Below are 9 crystals that contain lutetium with their mean nearest-neighbour distance, effective hole mass and effective electron mass. All values come from LDA calculations run in VASP 6.6.1. Not every crystal listed here is known to be possible to make, and some exist only as calculations.

| crystal | mean nearest-neighbour distance (Å) | hole mass (mₑ) | electron mass (mₑ) |
|---|---|---|---|
| La2LuAlO6 (C2/m) | 2.018 | 1.3 | 1.1 |
| LaLuSc2O6 (P-3m1) | 2.083 | 2.1 | 0.9 |
| Lu2GaBiO6 (P-6m2) | 2.088 | 0.9 | 0.6 |
| LuAuO2 (P6_3/mmc) | 2.051 | 0.6 | 0.4 |
| Lu2YGaO6 (P-6m2) | 2.059 | 2.0 | 0.4 |
| Lu3AlO6 (R-3) | 1.991 | 2.0 | 0.4 |
| LaLuAl2O6 (P-3m1) | 1.923 | 1.7 | 0.4 |
| LuYAl2O6 (P-3m1) | 1.910 | 1.2 | 0.4 |
| LuAl2GaO6 (R3) | 1.914 | 1.8 | 0.4 |

In this set, the mean nearest-neighbour distance does not follow the effective hole mass in any clear way. Of all entries, LaLuSc2O6 reaches the largest effective hole mass with 2.1 mₑ, while LuAuO2 stays at 0.6 mₑ, the smallest value listed.